Data for crystals of space group R-3m that contain bismuth: elastic constant C13, lattice parameter a and elastic constant C11

Calculations with PBE in the unnamed plane-wave code were performed for 9 crystals of space group R-3m that contain bismuth, and the resulting elastic constant C13, lattice parameter a and elastic constant C11 are collected in the table below.

| crystal | C13 (GPa) | a (Å) | C11 (GPa) |
|---|---|---|---|
| KBiO2 | 36 | 3.625 | 135.22 |
| AgBiO2 | 75 | 3.698 | 114.33 |
| CaAg4Bi2 | 30 | 4.860 | 93.30 |
| KBiS2 | 23 | 4.158 | 75.09 |
| Bi | 20 | 4.585 | 66.09 |
| LiBiTe2 | 18 | 4.415 | 59.56 |
| TlBiTe2 | 20 | 4.584 | 56.81 |
| NaBiTe2 | 17 | 4.511 | 55.04 |
| KBiTe2 | 16 | 4.596 | 47.85 |

A higher elastic constant C13 tends to go with a higher elastic constant C11 in this table. An exception is found in AgBiO2 and KBiO2: AgBiO2 has the higher elastic constant C13 of the two (75 GPa against 36 GPa), yet its elastic constant C11 is lower than that of KBiO2 (114.33 GPa against 135.22 GPa). A mean elastic constant C13 of 18 GPa is found for the 4 crystals that contain tellurium, compared with 37 GPa for the rest. Of the crystals listed, AgBiO2 has the highest elastic constant C13, at 75 GPa, and KBiTe2 the lowest, at 16 GPa. Along LiBiTe2 18 GPa, NaBiTe2 17 GPa, KBiTe2 16 GPa, where only one element moves down its group, each step is accompanied by a fall in the elastic constant C13.